Lattice parameter a and formation energy across a set of crystals of space group P-31m

Each row of the table is one of 7 crystals of space group P-31m, and the columns give the lattice parameter a and formation energy. These numbers were not measured but calculated, with PBE+U in VASP.

| crystal | a (Å) | formation energy (eV/atom) |
|---|---|---|
| Mn2Cu5O6 | 5.405 | −1.195 |
| Na3Mn2Ag2O6 | 5.612 | −1.257 |
| K2Ni2Sn2O7 | 5.445 | −1.683 |
| Cs2Co2Ge2O7 | 5.490 | −1.704 |
| K2Ni2Ge2O7 | 5.242 | −1.851 |
| Cs2Ni2Si2O7 | 5.366 | −2.119 |
| K2Ni2Si2O7 | 5.121 | −2.348 |

The lattice parameter a and the formation energy tend to go together here. In most cases, a crystal whose lattice parameter a is larger also has a formation energy that is higher, although there can be exceptions. Cs2Co2Ge2O7 does not follow this pattern. Its lattice parameter a of 5.490 Å is larger than the 5.405 Å of Mn2Cu5O6, yet its formation energy, −1.704 eV/atom, is lower than that of Mn2Cu5O6 (−1.195 eV/atom). Consider the series K2Ni2Si2O7 5.121 Å, K2Ni2Ge2O7 5.242 Å, K2Ni2Sn2O7 5.445 Å. Only one element changes here, each time to the next one down the same group, and the lattice parameter a goes up at each step. On average, the lattice parameter a is 5.293 Å for the 4 crystals that contain nickel and 5.502 Å for all the others.